Volume per atom and density across crystals of space group P2_13

For 7 crystals of space group P2_13, volume per atom and density were calculated with LDA in VASP and are tabulated below. The mean atomic mass requires no calculation beyond the formula.

| crystal | volume per atom (Å³) | mean atomic mass (u) | density (g/cm³) |
|---|---|---|---|
| CoSi | 10.3 | 44 | 7.0 |
| MnSi | 10.8 | 42 | 6.4 |
| FeGe | 11.7 | 64 | 9.1 |
| RuSi | 12.7 | 65 | 8.5 |
| RhGe | 14.0 | 88 | 10.4 |
| AlPt | 14.2 | 111 | 13.0 |
| BaPtGe | 25.0 | 135 | 9.0 |

- Crystals with a larger volume per atom mostly have a higher mean atomic mass as well.
- An exception is MnSi: its volume per atom is larger than that of CoSi (10.8 Å³ against 10.3 Å³), yet its mean atomic mass is lower (42 u against 44 u).
- The volume per atom is largest for BaPtGe, at 25.0 Å³, and smallest for CoSi, at 10.3 Å³.
- Averaged over the 3 crystals that contain silicon, the volume per atom is 11.3 Å³. The remaining crystals average 16.2 Å³.

Volumes from LDA are usually slightly smaller than measured, making densities slightly too high.